Table: mean nearest-neighbour distance, band gap, surface energy and ionisation energy of films that contain bismuth

We ran LDA calculations in CP2K for 10 films that contain bismuth. The table gives the resulting mean nearest-neighbour distance, band gap, surface energy and ionisation energy for each of them.

| crystal | crystal structure | film | mean nearest-neighbour distance (Å) | band gap (eV) | surface energy (J/m²) | ionisation energy (eV) |
|---|---|---|---|---|---|---|
| AlBBiAs(11-20) | R3m | 3.9 Å | 2.1590 | 1.2 | 0.72 | 5.19 |
| Bi2SO2(100) | I4/mmm | 7.6 Å | 2.2868 | 1.4 | 0.69 | 5.21 |
| InBi(110) | zinc blende | 9.5 Å | 2.8650 | 0.3 | 0.40 | 4.37 |
| BiPO4(001) | Cmcm | 10.8 Å | 1.6663 | 3.6 | 0.49 | 7.51 |
| BiSbTe2S(010) | Pm | 10.5 Å | 2.7148 | 0.4 | 0.48 | 5.04 |
| ZnBi(010) | Pbca | 7.9 Å | 2.6526 | 0.2 | 0.25 | 4.57 |
| CdBiS2Cl(001) | Pnma | 18.8 Å | 2.5598 | 0.8 | 0.59 | 5.18 |
| Bi2SeO2(101) | I4/mmm | 7.4 Å | 2.3089 | 1.6 | 0.58 | 5.05 |
| Na3Bi(10-10) | P6_3/mmc | 4.7 Å | 2.8533 | 0.2 | 0.52 | 2.88 |
| NaBiS2(11-20) | R-3m | 6.1 Å | 2.7411 | 0.3 | 0.82 | 4.63 |

The mean band gap is 2.2 eV for the 3 crystals that contain oxygen and 0.5 eV for all others. On the whole, a larger band gap tends to come with a higher ionisation energy. An exception: Bi2SeO2(101) has a band gap of 1.6 eV and AlBBiAs(11-20) one of 1.2 eV, so the band gap of Bi2SeO2(101) is larger. Even so, the ionisation energy of Bi2SeO2(101) (5.05 eV) is lower than that of AlBBiAs(11-20) (5.19 eV).